# Carbon interstitials in crystals that contain silicon: density of states near the Fermi level and defect formation energy

This table contains 9 carbon interstitials in crystals that contain silicon. Their density of states near the Fermi level and defect formation energy were not taken from experiment but calculated with PBE in VASP.

```
crystal,crystal structure,defect,DOS within 0.4 eV of the Fermi level (states/eV per atom),defect formation energy (eV)
V5Si3,P6_3/mcm,"C interstitial, cell of 33 atoms",0.81,-2.6
W2SiC,P6_3/mmc,"C interstitial, cell of 33 atoms",0.50,0.8
Hf4SiCN2,C2/m,"C interstitial, cell of 25 atoms",0.30,0.8
ZrSi,Pnma,"C interstitial, cell of 33 atoms",0.33,1.7
MoSiC2,P6_3mc,"C interstitial, cell of 33 atoms",0.46,2.0
SiAs2,Pa-3,"C interstitial, cell of 25 atoms",0.24,2.4
SiGe2C,P3m1,"C interstitial, cell of 37 atoms",0.24,2.5
Ni4Si3Ge,Pm,"C interstitial, cell of 33 atoms",0.34,2.9
W2MoSi6,Fmmm,"C interstitial, cell of 28 atoms",0.18,4.4
```

At the upper end of the range of defect formation energy lies the C interstitial in W2MoSi6 with 4.4 eV. At the lower end lies the C interstitial in V5Si3 with -2.6 eV. A tendency is seen for the defect formation energy to be lower where the density of states near the Fermi level is higher. One deviation is found for the C interstitial in MoSiC2 and the C interstitial in Hf4SiCN2. The density of states near the Fermi level is 0.46 states/eV per atom for the C interstitial in MoSiC2 and 0.30 states/eV per atom for the C interstitial in Hf4SiCN2, while the defect formation energy is 2.0 eV and 0.8 eV, so the defect formation energy of the C interstitial in MoSiC2 is higher despite its higher density of states near the Fermi level. The defects are neutral, and their energies are given for atoms exchanged with the pure elements.